**Computed gap between filled and empty levels, maximum shift of a host atom and outward shift of the neighbours for a set of tin vacancies**

Calculated values (PBE+D3(BJ), VASP) of the gap between filled and empty levels, maximum shift of a host atom and outward shift of the neighbours are tabulated for 15 tin vacancies.

| crystal | crystal structure | defect | gap between filled and empty levels (eV) | max. shift of a host atom (Å) | mean outward shift of neighbours (Å) |
|---|---|---|---|---|---|
| MgSn3O4 | P2_1/m | Sn vacancy (site 3 of 3), cell of 31 atoms | 0.00 | 0.314 | 0.24 |
| SnS2 | CdI2 type | Sn vacancy, cell of 26 atoms | 0.38 | 0.764 | -0.02 |
| ZrSnS4 | P2/m | Sn vacancy, cell of 23 atoms | 0.30 | 0.868 | -0.06 |
| HfSnS4 | P-3m1 | Sn vacancy, cell of 23 atoms | 0.81 | 1.007 | -0.03 |
| Sn2Se3S | P3m1 | Sn vacancy (next to 6 Se), cell of 23 atoms | 0.34 | 1.014 | -0.06 |
| GeSn3Se8 | P2/m | Sn vacancy (site 3 of 3), cell of 23 atoms | 0.00 | 1.064 | 0.19 |
| GeSnSe3S | P3m1 | Sn vacancy, cell of 23 atoms | 0.09 | 1.068 | -0.06 |
| PtSn3S8 | C2/m | Sn vacancy (site 1 of 2), cell of 23 atoms | 1.03 | 1.071 | -0.01 |
| Sn4SeS7 | Cm | Sn vacancy (site 3 of 4), cell of 23 atoms | 0.79 | 1.097 | 0.00 |
| ZrSn2S6 | C2/m | Sn vacancy, cell of 26 atoms | 0.53 | 1.265 | 0.14 |
| ZrSnSe4 | P-3m1 | Sn vacancy, cell of 23 atoms | 0.07 | 1.498 | -0.26 |
| Sn3Se4S2 | P3m1 | Sn vacancy (site 3 of 3), cell of 35 atoms | 0.20 | 1.561 | -0.26 |
| PtSnSeS3 | P3m1 | Sn vacancy, cell of 23 atoms | 0.77 | 1.716 | 0.09 |
| Sn2SeS3 | Pm | Sn vacancy (next to 4 S and 2 Se), cell of 23 atoms | 0.58 | 1.804 | -0.14 |
| HfSn3S8 | Cm | Sn vacancy (site 2 of 3), cell of 23 atoms | 0.00 | 2.006 | -0.35 |

No clear relation between the gap between filled and empty levels and the outward shift of the neighbours is seen in this table. Averaged over the 12 crystals that contain sulfur, the gap between filled and empty levels is 0.48 eV. Over the remaining crystals it is 0.02 eV.